Using PBEsol in VASP, we computed the density of states near the Fermi level and change in volume per atom of 11 boron-doped crystals. The table summarizes what came out.

```
crystal    crystal structure                     defect  DOS within 0.4 eV of the Fermi level (states/eV per atom)  change in volume (%)
Ti2AlC              P6_3/mmc  B-doped, cell of 32 atoms                                                       0.42                   0.9
Zr2InC              P6_3/mmc  B-doped, cell of 32 atoms                                                       0.38                   0.9
HfTi2CN2              I4/mmm  B-doped, cell of 30 atoms                                                       0.36                   0.7
TaNbN                   P31m  B-doped, cell of 27 atoms                                                       0.36                   1.2
Hf2Ti2CN3             P4/mmm  B-doped, cell of 32 atoms                                                       0.34                   0.6
Hf4CN3                 Pm-3m  B-doped, cell of 32 atoms                                                       0.26                   0.7
SiP2                    Pa-3  B-doped, cell of 24 atoms                                                       0.21                  -1.8
Zr2CS               P6_3/mmc  B-doped, cell of 32 atoms                                                       0.21                   0.7
CdCO              I2_12_12_1  B-doped, cell of 24 atoms                                                       0.17                  -0.3
Ga2CuSiN4              P-6m2  B-doped, cell of 32 atoms                                                       0.14                  -0.1
SiC                     Pmm2  B-doped, cell of 48 atoms                                                       0.13                   0.6
```

- Sorting by change in volume per atom and by density of states near the Fermi level gives broadly similar orders, since crystals with a larger change in volume per atom tend to have a higher density of states near the Fermi level.
- When B-doped SiC and B-doped SiP2 are compared, the tendency is reversed: B-doped SiC has the larger change in volume per atom, 0.6 % against -1.8 %, yet its density of states near the Fermi level is lower, 0.13 states/eV per atom against 0.21 states/eV per atom.
- Splitting the table by whether the crystals contain silicon gives a mean density of states near the Fermi level of 0.16 states/eV per atom for those 3 crystals and 0.31 states/eV per atom for the rest.
- The density of states near the Fermi level spans a range from 0.13 states/eV per atom for B-doped SiC up to 0.42 states/eV per atom for B-doped Ti2AlC.